Crystals that contain tellurium: density, formation energy, transverse speed of sound and elastic constant C33

This table gathers calculated density, formation energy, transverse speed of sound and elastic constant C33 for 12 crystals that contain tellurium. The calculations were done in UPET 0.3.1 with PET-OMat-S.

| crystal | density (g/cm³) | formation energy (eV/atom) | transverse speed of sound (km/s) | C33 (GPa) |
|---|---|---|---|---|
| ThSbTe (P4/nmm) | 8.834 | -1.049 | 2.0 | 118.2 |
| Zn3TeS2 (P3m1) | 4.631 | -0.637 | 2.4 | 110.5 |
| Mg2Zn4Te3S3 (P3m1) | 4.220 | -0.787 | 2.2 | 87.9 |
| Be4CdTe5 (I-4m2) | 5.199 | -0.361 | 2.4 | 84.2 |
| Mg2Zn5Te6S (R3m) | 4.715 | -0.592 | 1.9 | 80.9 |
| AlAgTe2 (P-4m2) | 5.146 | -0.344 | 1.8 | 58.9 |
| Zn2HgTe3 (I-4m2) | 6.206 | -0.359 | 1.7 | 53.5 |
| AlInAg2Te4 (I-4) | 5.422 | -0.335 | 1.6 | 49.0 |
| Ag2HgSiTe4 (I-42m) | 6.093 | -0.115 | 1.5 | 49.0 |
| LiVTe2 (R-3m) | 5.504 | -0.527 | 1.6 | 43.8 |
| Tl2GeTe (I-42d) | 6.845 | 0.050 | 1.4 | 41.1 |
| MgPbTeSe (P3m1) | 4.841 | -0.657 | 0.7 | 36.4 |

The mean transverse speed of sound is 2.2 km/s for the 3 crystals that contain sulfur and 1.6 km/s for those that do not. Crystals with a higher transverse speed of sound mostly have a higher elastic constant C33 as well. Be4CdTe5 and ThSbTe go against this. Although Be4CdTe5 has the higher transverse speed of sound of the two, 2.4 km/s against 2.0 km/s, its elastic constant C33 is lower, 84.2 GPa against 118.2 GPa.